**Computed elastic constant C12 and volume per atom across crystals that contain calcium**

For 7 crystals that contain calcium, the elastic constant C12 and volume per atom were calculated in SevenNet 0.13.0 at the SevenNet-l3i5 level and are listed below. No calculation is behind the mean atomic mass. It is fixed by the formula.

```
crystal    structure  mean atomic mass (u)  C12 (GPa)  volume per atom (Å³)
CaZn2Ga2      P4/nmm                 62.06      44.42                19.478
Ca3BiN         Pm-3m                 68.64      30.29                23.788
Ca3ZnO4       P4/mmm                 31.20      60.71                13.204
Ca5Se4O       I4/mmm                 53.23      36.39                24.426
Ca2TiRuO6     P4/mmm                 32.51     148.97                11.893
CaFe2PbO6     P4/mmm                 45.50      73.05                11.742
CaZrO3          P4mm                 35.86      54.43                14.856
```

Elastic constant C12 ranges from 30.29 GPa for Ca3BiN up to 148.97 GPa for Ca2TiRuO6. Volume per atom and elastic constant C12 tend to move in opposite directions here, with some exceptions. One exception: Ca5Se4O has the larger volume per atom (24.426 Å³ against 23.788 Å³ for Ca3BiN), yet its elastic constant C12 (36.39 GPa) is higher than that of Ca3BiN (30.29 GPa). Ca2TiRuO6 and CaFe2PbO6 have nearly the same volume per atom (11.893 Å³ and 11.742 Å³) but clearly different elastic constants C12 (148.97 GPa and 73.05 GPa).